This table holds elastic constant C13, Poisson's ratio and density for 8 crystals that contain nickel, each obtained from rVV10 calculations run in the unnamed plane-wave code.

| crystal | structure | C13 (GPa) | Poisson's ratio | density (g/cm³) |
|---|---|---|---|---|
| NiSe2 | P6_3mc | 29.78 | 0.36 | 6.141 |
| NiIClO8 | R3 | 12.32 | 0.22 | 3.713 |
| NiO2 | CdI2 type | 25.47 | 0.26 | 5.025 |
| NiCl2 | R-3m | 12.40 | 0.28 | 3.571 |
| NiO2 | P6_3mc | 25.71 | 0.26 | 5.001 |
| NiS2 | P6_3mc | 26.97 | 0.32 | 4.048 |
| NiPtO4 | P-3m1 | 31.52 | 0.26 | 7.926 |
| NiH2O2 | P-3m1 | 29.52 | 0.25 | 3.900 |

The density is highest for NiPtO4 at 7.926 g/cm³ and lowest for NiCl2 at 3.571 g/cm³. A higher density tends to go with a higher elastic constant C13 in this set. Compare NiO2 (CdI2 type) with NiH2O2: density 5.025 g/cm³ and 3.900 g/cm³, elastic constant C13 25.47 GPa and 29.52 GPa. Here the higher density comes with the lower elastic constant C13.